Band gaps of 10 crystals that contain oxygen, from WC calculations in FLEUR MaX-R8.1. Prior structure relaxation: r2SCAN. Mean atomic mass follows from the formula, not from the calculations.

| crystal | structure | band gap (eV) | mean atomic mass (u) |
|---|---|---|---|
| BaNaNb2O6 | P4/mmm | 0.00 | 44.2 |
| ScAlBi2O6 | P4/mmm | 0.83 | 58.6 |
| BaSr2Ti3O9 | P4/mmm | 1.79 | 40.0 |
| Ca2SiO4 | I4/mmm | 4.26 | 24.6 |
| Mg3SiO | Pm-3m | 0.00 | 23.4 |
| P2SeO2 | I4/mmm | 0.00 | 34.6 |
| CeO2 | fluorite | 1.95 | 57.4 |
| ZrO2 | P2_1/c | 3.58 | 41.1 |
| SnO2 | P4_2/nmc | 1.04 | 50.2 |
| Mg2VO3 | Immm | 1.06 | 24.6 |

Band gap hardly separates SnO2 and Mg2VO3 (1.04 eV, 1.06 eV), but mean atomic mass does (50.2 u, 24.6 u). Band gap and mean atomic mass show no clear relation in this table.